## On the mean nearest-neighbour distance and band gap of crystals that contain yttrium

In this table you will find 10 crystals that contain yttrium. I computed their mean nearest-neighbour distance and band gap with RPBE, running SIESTA.

```
crystal	structure	mean nearest-neighbour distance (Å)	band gap (eV)
YN	rock salt	2.470	0.26
Y6MgAg	P-6m2	3.424	0.00
YSc2AlO6	R3	2.030	4.36
Y2ScInN4	P2/m	2.375	0.86
YAlO3	cubic perovskite	2.023	2.90
Y2ScAlN4	P2/m	2.280	0.37
YAlGaN3	Imm2	2.120	1.24
YPbPS	P4/mmm	2.937	0.00
YGa3N4	Pm	2.011	1.13
YFeSi	P4/nmm	2.540	0.00
```

As a rough rule, the larger the band gap, the smaller the mean nearest-neighbour distance, with some exceptions. Compare YSc2AlO6 and YGa3N4. The band gap is 4.36 eV for YSc2AlO6 and 1.13 eV for YGa3N4, the mean nearest-neighbour distance 2.030 Å and 2.011 Å. Here the crystal with the larger band gap has the larger mean nearest-neighbour distance, contrary to the trend.